## Density of states near the Fermi level and work function for a set of films with (010) faces

Here we look at 9 films with (010) faces. Their density of states near the Fermi level and work function were calculated in VASP with PBEsol, and the table below shows the results.

```
crystal,crystal structure,film,DOS within 0.2 eV of the Fermi level (states/eV per atom),work function (eV)
Co2CuAg(010),Cm,7.7 Å,1.01,4.4
Fe3NiSi2(010),Amm2,5.8 Å,0.72,4.8
CoNiB2(010),Amm2,5.8 Å,0.66,5.0
WMo(010),Pmm2,20.0 Å,0.64,4.8
ZnAl4Ag2Pd(010),Amm2,4.5 Å,0.52,4.4
NiSb2(010),Pnnm,12.6 Å,0.52,4.5
ZnNiS4(010),P2_1/c,11.4 Å,0.46,4.9
PtGe2(010),–,"12 Å, Ge at the surface",0.44,4.6
Al3Ag(010),R-3m,4.3 Å,0.42,4.4
```

If you compare the density of states near the Fermi level with the work function, you will not find a consistent pattern in this table. A mean work function of 4.4 eV is found for the 3 crystals that contain silver, against 4.8 eV for all the others.